# Comparison of volume per atom and band gap across crystals of space group Ama2

The values of volume per atom and band gap shown here for 6 crystals of space group Ama2 come from PBE calculations carried out in GPAW.

```
crystal,volume per atom (Å³),band gap (eV)
ZnGa2Te4,31.57,0.3
SiGe,22.09,0.4
Cu2AuSn,16.65,0.0
Si2GeC,15.76,0.0
GaCuSeS,21.16,0.0
SnPb2S4,27.60,1.7
```

There is a general tendency here: where the volume per atom is larger, the band gap is usually larger as well. Comparing ZnGa2Te4 and SiGe shows an exception. The volume per atom is larger for ZnGa2Te4 (31.57 Å³) than for SiGe (22.09 Å³). The band gap, however, is smaller for ZnGa2Te4 (0.3 eV) than for SiGe (0.4 eV). As is usual with PBE, the calculated band gaps are likely to be smaller than the measured values.